What you see in the table are the band gap and energy above the bulk of 13 sheets that contain tungsten, calculated with rev-vdW-DF2 using VASP.

```
crystal            form  band gap (eV)  energy above the bulk (J/m²)
NbW3S8         2 layers          0.000                          0.45
WAsBr          3 layers          0.000                          0.73
NbWSe4         2 layers          0.000                          0.42
VWMoS6         2 layers          0.000                          0.44
NbWS4      single layer          0.000                          0.42
CrWO6      single layer          0.146                          0.43
WTeS           3 layers          0.366                          0.39
WMoTeS3        2 layers          0.663                          0.41
W2TeS3         2 layers          0.939                          0.40
W2MoSe2S4      2 layers          1.337                          0.37
W2TeSe2S   single layer          1.452                          0.37
Cu2WS4     single layer          1.599                          0.31
WSe2       single layer          1.621                          0.36
```

Averaged over the 3 crystals that contain niobium, the band gap is 0.000 eV. Over the remaining crystals it is 0.812 eV. Roughly speaking, the crystals with the larger band gap are the ones with the lower energy above the bulk, though there are exceptions. One pair that breaks the pattern is CrWO6 and NbWSe4. The band gap of CrWO6 is 0.146 eV and that of NbWSe4 is 0.000 eV, yet the energy above the bulk of CrWO6, 0.43 J/m², is higher than the 0.42 J/m² of NbWSe4.